### Basal-plane product of resistivity and mean free path, mean nearest-neighbour distance and Drude plasma energy across crystals that contain indium

For 17 crystals that contain indium, the table gives basal-plane product of resistivity and mean free path, mean nearest-neighbour distance and Drude plasma energy. Everything in it was computed with r2SCAN in the unnamed plane-wave code. The mean atomic mass doesn't come out of the calculations at all. It is fixed by the formula.

| crystal | basal-plane product of resistivity and mean free path (×10⁻¹⁶ Ω m²) | mean atomic mass (u) | mean nearest-neighbour distance (Å) | Drude plasma energy (eV) |
|---|---|---|---|---|
| InAg2 (R-3m) | 8.111 | 110.2 | 2.905 | 8.808 |
| InCuAu2 (P4/mmm) | 9.227 | 143.1 | 2.848 | 8.504 |
| In2AuSn (P-6m2) | 9.781 | 136.3 | 2.942 | 8.315 |
| InCu5 (R32) | 9.348 | 72.1 | 2.594 | 8.002 |
| In3Au2 (P-3m1) | 10.329 | 147.7 | 2.811 | 7.628 |
| In2AuPd2 (P3m1) | 9.560 | 127.9 | 2.686 | 6.537 |
| InNiAu2 (P4/mmm) | 9.066 | 141.9 | 2.851 | 5.963 |
| In2Ni2Au (P3m1) | 8.531 | 108.8 | 2.573 | 5.710 |
| InCuPd2 (P3m1) | 9.700 | 97.8 | 2.666 | 5.633 |
| In3Rh2 (P-3m1) | 9.265 | 110.1 | 2.723 | 5.583 |
| In3Ir2 (P-3m1) | 8.943 | 145.8 | 2.726 | 5.418 |
| In3NiPd (P3m1) | 13.350 | 101.9 | 2.694 | 5.399 |
| In2Ni3Cu (P-6m2) | 17.118 | 78.2 | 2.497 | 4.209 |
| SrMg2InSn (I4mm) | 21.112 | 74.0 | 3.023 | 4.017 |
| InAuPd2 (P4/mmm) | 28.271 | 131.2 | 2.837 | 4.003 |
| InMo3 (P4/mmm) | 14.158 | 100.7 | 2.746 | 3.723 |
| TiIn2Ag (P3m1) | 16.621 | 96.3 | 2.943 | 3.037 |

Crystals with a larger basal-plane product of resistivity and mean free path mostly have a lower Drude plasma energy, though not in every case. One exception is In2AuSn compared with In3Ir2: the basal-plane product of resistivity and mean free path of In2AuSn is larger (9.781 ×10⁻¹⁶ Ω m² against 8.943 ×10⁻¹⁶ Ω m²), but its Drude plasma energy is higher, at 8.315 eV against 5.418 eV. Likewise for In3Au2 and In3Rh2, the basal-plane product of resistivity and mean free path is larger for In3Au2 (10.329 ×10⁻¹⁶ Ω m², compared with 9.265 ×10⁻¹⁶ Ω m² for In3Rh2), and still the Drude plasma energy of In3Au2 is higher (7.628 eV, compared with 5.583 eV). InCu5 and In3Rh2 have nearly the same basal-plane product of resistivity and mean free path (9.348 ×10⁻¹⁶ Ω m² and 9.265 ×10⁻¹⁶ Ω m²), but clearly different values of Drude plasma energy: 8.002 eV and 5.583 eV. At the top end for Drude plasma energy is InAg2 with 8.808 eV. At the bottom is TiIn2Ag with 3.037 eV.